Calculated density, bulk modulus and Debye temperature for crystals of three elements

The table below lists the density, bulk modulus and Debye temperature of 9 crystals of three elements, all calculated with r2SCAN in the unnamed plane-wave code.

```
crystal,structure,density (g/cm³),bulk modulus (GPa),elastic Debye temperature (K)
V6GeSn,Pm-3,7.287,183.50,176.93
In5Sb2P3,I-4m2,5.162,56.15,250.92
Ge2SnO6,C2,4.515,31.67,256.27
HfZn3Ga3,R-3m,7.821,87.87,326.28
Zr2RuN,P6_3/mmc,8.148,197.94,440.93
NaNbO3,R-3,4.251,87.10,453.98
Hf2Nb2C3,I4/mmm,10.272,233.57,493.95
Mg2SnO4,Pbam,4.947,149.07,631.65
TiNbB4,P6/mmm,5.747,278.15,1041.83
```

The bulk modulus is highest for TiNbB4, at 278.15 GPa, and lowest for Ge2SnO6, at 31.67 GPa. Crystals with a higher bulk modulus tend to have a higher density as well, though the trend is not strict. One pair that goes against the trend is TiNbB4 and HfZn3Ga3. The bulk modulus is 278.15 GPa for TiNbB4 and 87.87 GPa for HfZn3Ga3, while the density is 5.747 g/cm³ and 7.821 g/cm³, so the density of TiNbB4 is lower despite its higher bulk modulus. The mean bulk modulus is 89.28 GPa over the 3 crystals that contain oxygen and 172.86 GPa over the others. HfZn3Ga3 and NaNbO3 have nearly the same bulk modulus (87.87 GPa and 87.10 GPa), yet their density differs clearly, at 7.821 g/cm³ and 4.251 g/cm³.